Calculations with LDA in SIESTA supplied the minimum direct gaps for the 13 crystals that contain silicon listed here. The atomic positions and cell shapes come from a prior relaxation at the HSE06 level. The column for mean atomic mass stands apart from the others, since it is obtained from the formula alone.

```
crystal	structure	minimum direct gap (eV)	mean atomic mass (u)
SrCu2SiS4	I-42m	1.6	46.4
CdSiO3	R-3	2.5	37.7
MgSiO3	R-3	6.3	20.1
Si3Ge3N8	R3	3.3	29.6
SiO2	C222_1	5.8	20.0
Si3N4	P31c	4.6	20.0
CdCu2SiTe4	I-42m	0.3	97.2
BaSiF6	R-3m	7.3	34.9
HfSi5N8	I-4	3.4	30.8
SiGe5N8	Pm	2.7	35.9
Si3Sn3N8	C2	1.7	39.5
SiC	P6_3mc	3.3	20.0
Si2Bi2O7	Fd-3m	3.3	53.3
```

The spread in minimum direct gap is bounded by CdCu2SiTe4, at 0.3 eV, and BaSiF6, at 7.3 eV. A larger minimum direct gap usually goes along with a lower mean atomic mass, although the pattern is not strict. One departure from the rule concerns BaSiF6 and SiC. Although BaSiF6 has the larger minimum direct gap (7.3 eV, compared with 3.3 eV), its mean atomic mass of 34.9 u is higher than the 20.0 u of SiC.